Formation energy and mean nearest-neighbour distance of crystals that contain sulfur

UPET calculations with PET-OMAD-S give the formation energy and mean nearest-neighbour distance of the 11 crystals that contain sulfur listed here. Mean atomic masses derive from the chemical formulas, not from the calculations.

```
crystal       structure  mean atomic mass (u)  formation energy (eV/atom)  mean nearest-neighbour distance (Å)
NbVS4              Cmmm                    45                     -0.8967                                2.326
Zn4TeSeS2         I-42m                    67                     -0.6466                                2.394
Zn5Se2S3          I-4m2                    58                     -0.7600                                2.358
AlAgS2            I-42d                    50                     -0.7601                                2.325
Zn2Cd4Te4SeS         C2                   100                     -0.4402                                2.604
RbKS3            Cmc2_1                    44                     -0.8411                                2.534
K2PtS2             Immm                    67                     -0.9724                                2.705
Zn5TeSeS3        C222_1                    63                     -0.6818                                2.381
KLaSn2S6         P4/mmm                    61                     -0.7718                                2.691
Mg4CdS5             R3m                    37                     -1.2625                                2.453
Zn5CdTe2Se3S         Cm                    80                     -0.5637                                2.452
```

Among these crystals, Zn2Cd4Te4SeS shows the highest formation energy and Mg4CdS5 the lowest, with -0.4402 eV/atom and -1.2625 eV/atom. Where the formation energy is higher, the mean atomic mass is usually higher too. The trend does not hold for AlAgS2 and K2PtS2: with a higher formation energy (-0.7601 eV/atom against -0.9724 eV/atom), AlAgS2 has a lower mean atomic mass (50 u against 67 u).